The minimum optical phonon frequency, mean nearest-neighbour distance, formation energy and maximum zone-centre phonon frequency without LO shift of crystals of space group P-6

Here are 11 crystals of space group P-6 with their minimum optical phonon frequency, mean nearest-neighbour distance, formation energy and maximum zone-centre phonon frequency without LO shift. Every value comes from a PET-OMat-S calculation run in UPET 0.3.1.

| crystal | min. optical phonon at Γ (cm⁻¹) | mean nearest-neighbour distance (Å) | formation energy (eV/atom) | max. phonon at Γ, no LO shift (cm⁻¹) |
|---|---|---|---|---|
| TaWCN | 123.45 | 2.08 | -0.39 | 797 |
| Hf3Co3Si2Ge | 72.10 | 2.51 | -0.74 | 407 |
| Si3Pb3P8 | -93.90 | 2.38 | 0.31 | 465 |
| TaNbVN3 | 165.40 | 2.06 | -1.02 | 656 |
| TaRuN2 | -130.01 | 2.04 | -0.20 | 711 |
| Ca2Hg2TeC | -107.43 | 2.78 | 0.01 | 273 |
| Mg5Co9As7 | 72.83 | 2.41 | -0.30 | 315 |
| Ti6SiSnB | 124.17 | 2.52 | -0.52 | 554 |
| Ni3Mo3SiGe2 | 112.53 | 2.41 | -0.26 | 378 |
| TiPt6Si2 | 51.49 | 2.52 | -0.65 | 328 |
| Mn3Ru3AsP2 | 110.36 | 2.43 | -0.43 | 393 |

The mean nearest-neighbour distance generally moves against the maximum zone-centre phonon frequency without LO shift. Crystals with a higher maximum zone-centre phonon frequency without LO shift mostly show a smaller mean nearest-neighbour distance, even if not all of them do. Not every crystal fits. Ti6SiSnB has a maximum zone-centre phonon frequency without LO shift of 554 cm⁻¹ and Mg5Co9As7 one of 315 cm⁻¹, so the maximum zone-centre phonon frequency without LO shift of Ti6SiSnB is higher. Yet the mean nearest-neighbour distance of Ti6SiSnB is larger: 2.52 Å against 2.41 Å. Some entries in this phonon table carry a minus sign. These are imaginary frequencies, written as negative values, and they tell us that the structure is not stable in this form.